# Formation energy, effective electron mass and mean nearest-neighbour distance of crystals that contain tin

This table covers formation energy, effective electron mass and mean nearest-neighbour distance for 12 crystals that contain tin. The numbers come from calculations. They were run in VASP with PBE. The atomic mass column needs no calculation. The formula fixes it. These calculations do not show whether every crystal here can be made. Some exist only on paper.

| crystal | formation energy (eV/atom) | electron mass (mₑ) | mean atomic mass (u) | mean nearest-neighbour distance (Å) |
|---|---|---|---|---|
| Zn2CdSnTe2Se2 (Cmm2) | -0.40 | 0.320 | 96.88 | 2.6509 |
| TiGeSn2Se8 (P-4) | -0.43 | 0.864 | 82.47 | 2.4338 |
| Ba4SnPbO8 (Cmmm) | -2.19 | 0.457 | 71.66 | 2.2525 |
| Ba3Hf2SnO9 (P-3m1) | -3.02 | 0.510 | 68.78 | 2.2635 |
| Hf3SnO8 (Pmm2) | -3.00 | 0.453 | 65.18 | 2.0475 |
| SrSn2PbO6 (I-42m) | -1.80 | 0.441 | 62.82 | 2.1948 |
| Hf2SiSnO8 (Pmmm) | -2.68 | 0.381 | 52.65 | 1.9817 |
| HfSiSn2O8 (Immm) | -2.26 | 0.286 | 47.67 | 1.9277 |
| ZrTiSn2O6 (Amm2) | -2.37 | 0.329 | 47.25 | 2.0002 |
| SrTi2SnO6 (P4mm) | -2.70 | 0.905 | 39.81 | 1.9930 |
| Zn2SiSnO6 (R3) | -1.75 | 0.231 | 37.35 | 1.8851 |
| Si8GeSnC10 (C222) | -0.06 | 0.313 | 26.81 | 1.9188 |

The top value of the mean nearest-neighbour distance belongs to Zn2CdSnTe2Se2: 2.6509 Å. The bottom value belongs to Zn2SiSnO6: 1.8851 Å. A larger mean nearest-neighbour distance mostly goes with a higher mean atomic mass. The link is not strict. Not every pair fits. ZrTiSn2O6 has the larger mean nearest-neighbour distance, 2.0002 Å compared with 1.9817 Å for Hf2SiSnO8. Its mean atomic mass, 47.25 u, is lower than the 52.65 u of Hf2SiSnO8.